Computed density of states near the Fermi level, degree of spin polarisation near the Fermi level and net spin moment per atom of crystals that contain oxygen

This record gives calculated density of states near the Fermi level, degree of spin polarisation near the Fermi level and net spin moment per atom for 9 crystals that contain oxygen. The calculations were run in CP2K 2026.2 with PBE. Before these calculations, all structures were relaxed with PBEsol.

| crystal | DOS within 0.2 eV of the Fermi level (states/eV per atom) | degree of spin polarisation (%) | net moment per atom (μB) |
|---|---|---|---|
| RuPbTeO3 (Amm2) | 0.48 | 5.09 | 0.154 |
| MnGa2SnO6 (P-6m2) | 0.22 | 17.72 | 0.394 |
| V2AuBiO6 (Pmm2) | 0.36 | 60.01 | 0.149 |
| NbVO4 (P-4m2) | 0.22 | 79.00 | 0.329 |
| La2VAlO6 (P4/mmm) | 0.22 | 83.40 | 0.194 |
| La2AlRuO6 (R-3) | 0.44 | 91.52 | 0.099 |
| BaTi3O6 (R32) | 0.52 | 95.99 | 0.200 |
| Sr2CuWO6 (Fm-3m) | 0.21 | 100.00 | 0.100 |
| VAlO3 (R-3) | 0.47 | 100.00 | 0.400 |

No clear relation between the net spin moment per atom and the density of states near the Fermi level was found in this table. MnGa2SnO6 (0.394 μB) and VAlO3 (0.400 μB) were nearly equal in net spin moment per atom. The density of states near the Fermi level, however, was 0.22 states/eV per atom for MnGa2SnO6 and 0.47 states/eV per atom for VAlO3.